# Calculated density and volume per atom for crystals that contain zinc

The table below lists the density and volume per atom of 15 crystals that contain zinc, calculated with Stillinger-Weber in LAMMPS 22 Jul 2025. Unlike the other columns, the mean atomic mass was not calculated. It is fixed by the formula of each crystal.

```
crystal        structure  density (g/cm³)  volume per atom (Å³)  mean atomic mass (u)
Zn3Hg3Te4Se2          Cm            7.024                  28.9                122.19
ZnHg2SeS2          I-4m2            7.009                  24.1                101.61
Zn2CdHgTe2Se2       Cmm2            6.350                  28.0                107.11
ZnCd3Te2Se2           Cm            5.782                  29.3                101.97
Zn2CdTe3           I-4m2            5.746                  30.2                104.33
Zn5TeSe4           I-4m2            5.333                  24.0                 77.04
ZnCd3Se2S2          Pmm2            5.203                  24.9                 78.08
ZnCd3Se2S2          Cmm2            5.198                  24.9                 78.08
ZnCd4Se2S3           R3m            5.138                  24.9                 76.91
Zn5Te2SeS2        C222_1            5.026                  24.0                 72.52
Zn2Cd2SeS3          Amm2            4.788                  23.0                 66.34
Zn2CdSeS2          I-4m2            4.740                  22.6                 64.38
ZnCd3S4             Pmm2            4.694                  23.5                 66.36
Zn2Cd3S5             R3m            4.608                  22.6                 62.83
CdZnS2            Pmn2_1            4.523                  22.2                 60.48
```

As the volume per atom becomes larger, the mean atomic mass mostly becomes higher too, with some exceptions. The trend does not hold everywhere. Compare ZnCd3Te2Se2 and Zn2CdHgTe2Se2, with a volume per atom of 29.3 Å³ and 28.0 Å³ respectively. Although ZnCd3Te2Se2 has the larger volume per atom, its mean atomic mass of 101.97 u is lower than the 107.11 u found for Zn2CdHgTe2Se2.